Ran 6 crystals of space group P4/mmm that contain oxygen in VASP 6.6.1 with SCAN. The table lists the resulting Young's modulus and lattice parameter c.

| crystal | Young's modulus (GPa) | c (Å) |
|---|---|---|
| SrZrAl2O6 | 371.99 | 7.3635 |
| Ba2ZrSnO6 | 260.68 | 8.2922 |
| Ba2ZrPbO6 | 216.64 | 8.4514 |
| MgZrAl2O6 | 313.24 | 7.3036 |
| CaZrAl2O6 | 375.48 | 7.3164 |
| ZrAl2PbO6 | 351.30 | 7.4225 |

Young's modulus runs from 216.64 GPa for Ba2ZrPbO6 up to 375.48 GPa for CaZrAl2O6. Most crystals here follow one pattern. The higher the Young's modulus, the smaller the lattice parameter c. A few break it. Not all pairs follow. For SrZrAl2O6, Young's modulus is 371.99 GPa and lattice parameter c is 7.3635 Å. For MgZrAl2O6, Young's modulus is 313.24 GPa and lattice parameter c is 7.3036 Å. So the higher Young's modulus comes with the larger lattice parameter c here.